**Crystals of space group R-3m: elastic constant C11, density, maximum zone-centre phonon frequency without LO shift and mean nearest-neighbour distance**

For 21 crystals of space group R-3m, we calculated the elastic constant C11, density, maximum zone-centre phonon frequency without LO shift and mean nearest-neighbour distance with MACE-MPA-0 in MACE 0.3.16, and the results are gathered in the table below.

\begin{tabular}{lrrrr}
\hline
crystal & C11 (GPa) & density (g/cm³) & max. phonon at Γ, no LO shift (cm⁻¹) & mean nearest-neighbour distance (Å) \\
\hline
KLuTe2 & 54 & 5.6 & 137.3 & 3.17 \\
ZnPb3Se4 & 44 & 7.7 & 166.3 & 2.97 \\
In2AsP & 110 & 6.3 & 187.3 & 2.79 \\
MnNiS2 & 124 & 5.0 & 243.1 & 2.45 \\
FeCo2Ni4 & 345 & 8.7 & 266.2 & 2.48 \\
LiInS2 & 121 & 4.1 & 287.5 & 2.66 \\
Mg2PBr & 101 & 3.0 & 292.0 & 2.70 \\
Mg6ZnSe7 & 115 & 4.4 & 329.4 & 2.73 \\
Zr2AlRh4Sb & 170 & 9.2 & 338.2 & 2.66 \\
Li6ZnCd & 42 & 2.6 & 342.6 & 2.80 \\
Mg5TeS4 & 112 & 3.2 & 345.0 & 2.65 \\
KAsO2 & 167 & 4.1 & 366.9 & 2.35 \\
CaLaPO & 97 & 4.2 & 454.8 & 2.50 \\
CsPd2O3 & 93 & 5.6 & 457.7 & 2.20 \\
CaNiO2 & 270 & 4.7 & 516.7 & 2.23 \\
ZnGeN2 & 342 & 6.8 & 524.2 & 2.12 \\
Y2ScInN4 & 329 & 6.1 & 550.4 & 2.37 \\
Zr5SnN8 & 258 & 5.9 & 601.6 & 2.14 \\
Al2NiB6 & 402 & 4.0 & 672.0 & 1.91 \\
Mg2ScAl3O8 & 303 & 3.5 & 689.7 & 1.96 \\
NbAlN2 & 461 & 6.3 & 703.8 & 2.09 \\
\hline
\end{tabular}

There is a general tendency for the mean nearest-neighbour distance to be smaller in crystals whose elastic constant C11 is higher. Compare Zr2AlRh4Sb with CsPd2O3. Although the elastic constant C11 of Zr2AlRh4Sb (170 GPa) is higher than that of CsPd2O3 (93 GPa), the mean nearest-neighbour distance of Zr2AlRh4Sb (2.66 Å) is larger than that of CsPd2O3 (2.20 Å). For the elastic constant C11, the two extremes are NbAlN2, at 461 GPa, and Li6ZnCd, at 42 GPa. Averaged over the 4 crystals that contain nitrogen, the elastic constant C11 is 348 GPa, compared with 157 GPa for the remaining crystals.

It is worth remembering that not all crystals considered here are known to be makeable. Calculations of this kind cannot settle that, and some exist only on paper.